## Young's modulus, mean nearest-neighbour distance and bulk modulus for a set of elemental crystals

Below are 10 elemental crystals with their Young's modulus, mean nearest-neighbour distance and bulk modulus. The values come from calculations with r2SCAN+D3(BJ), run in GPAW 26.7.0.

\begin{tabular}{lrrrr}
\hline
crystal & structure & Young's modulus (GPa) & mean nearest-neighbour distance (Å) & bulk modulus (GPa) \\
\hline
Mg & bcc & 35.73 & 3.05 & 40.87 \\
Sr & fcc & 14.90 & 4.28 & 12.56 \\
As & R-3m & 78.18 & 2.51 & 44.40 \\
Tl & hcp & 14.17 & 3.38 & 35.27 \\
Ca & fcc & 25.27 & 3.91 & 18.84 \\
Li & bcc & 11.73 & 2.97 & 13.97 \\
Se & R-3 & 25.41 & 2.37 & 15.71 \\
Te & P3\_121 & 39.14 & 2.84 & 22.98 \\
Li & fcc & 14.92 & 3.05 & 14.06 \\
Na & bcc & 8.07 & 3.61 & 8.12 \\
\hline
\end{tabular}

The Young's modulus and the bulk modulus tend to rise together. A higher Young's modulus mostly goes with a higher bulk modulus. Se is an exception. Its Young's modulus is higher than that of Tl (25.41 GPa against 14.17 GPa). But its bulk modulus is lower: 15.71 GPa against 35.27 GPa. The Young's modulus is highest for As (78.18 GPa) and lowest for Na (8.07 GPa).